### Calculated density and volume per atom of crystals of space group P4/mmm that contain cobalt

Calculated values of the density and volume per atom follow for 13 crystals of space group P4/mmm that contain cobalt. The method is LDA, and the program is VASP 6.6.1.

| crystal | density (g/cm³) | volume per atom (Å³) |
|---|---|---|
| CoRh | 11.654 | 11.53 |
| NbAlCo2 | 8.127 | 12.15 |
| Ti2TaCo3 | 10.011 | 12.54 |
| NbAl5Co4 | 6.424 | 11.98 |
| Al8Co3Ni4Rh | 6.613 | 11.46 |
| TaCo2Rh | 13.622 | 12.24 |
| Ti3Co2Cu | 7.104 | 12.66 |
| TiNbCo6 | 9.381 | 10.94 |
| Al8CoNi3 | 4.310 | 14.48 |
| Ta3Co2Cu | 14.695 | 13.64 |
| TiAl5CoMo | 5.002 | 14.01 |
| In4CoPd | 8.832 | 19.57 |
| CoPtSi4 | 7.284 | 13.92 |

Highest value of density: Ta3Co2Cu, 14.695 g/cm³. Lowest value: Al8CoNi3, 4.310 g/cm³. For these crystals, the density gives no clear indication of the volume per atom. Density is the mean atomic mass divided by the volume per atom. With the mass in u and the volume in Å³, the quotient is multiplied by 1.6605 to obtain g/cm³.

As a rule, LDA yields slightly smaller volumes than measured, and hence slightly higher densities.